I ran PBEsol calculations in Quantum ESPRESSO 7.5 for 16 crystals of space group P4mm. The table gives their density of states near the Fermi level and mean nearest-neighbour distance.

| crystal | DOS within 0.2 eV of the Fermi level (states/eV per atom) | mean nearest-neighbour distance (Å) |
|---|---|---|
| Co2NiPt | 1.141 | 2.4379 |
| Ta3V3N4 | 0.463 | 2.0747 |
| BaSrTiNbO6 | 0.196 | 2.1404 |
| CoPdSiGe | 0.568 | 2.3705 |
| Ti2HgN2 | 0.463 | 2.0510 |
| TiAlCoIr | 0.587 | 2.5365 |
| MnNi3Pt4 | 1.414 | 2.5722 |
| Ti3Ta2CuPt4 | 0.939 | 2.7431 |
| TiTaCr2C2 | 0.417 | 1.9989 |
| LiSnO3 | 0.694 | 2.0324 |
| AlCoIrW | 0.407 | 2.5195 |
| Al3NiCuIr | 0.236 | 2.5259 |
| TaCuW2 | 0.433 | 2.6818 |
| TiCuRuW | 0.471 | 2.5775 |
| Li2PbBiSb | 0.434 | 2.9058 |
| HfWMo2N2 | 0.379 | 2.1544 |

Sorting by mean nearest-neighbour distance doesn't bring the density of states near the Fermi level into any clear order. The density of states near the Fermi level of MnNi3Pt4 is the highest here, 1.414 states/eV per atom. The density of states near the Fermi level of BaSrTiNbO6 is the lowest, 0.196 states/eV per atom. 3 crystals in the table contain platinum. Their mean density of states near the Fermi level is 1.165 states/eV per atom, against 0.442 states/eV per atom for the others. Similar mean nearest-neighbour distance doesn't mean similar density of states near the Fermi level here. MnNi3Pt4 and TiCuRuW have 2.5722 Å and 2.5775 Å for the first, and 1.414 states/eV per atom and 0.471 states/eV per atom for the second.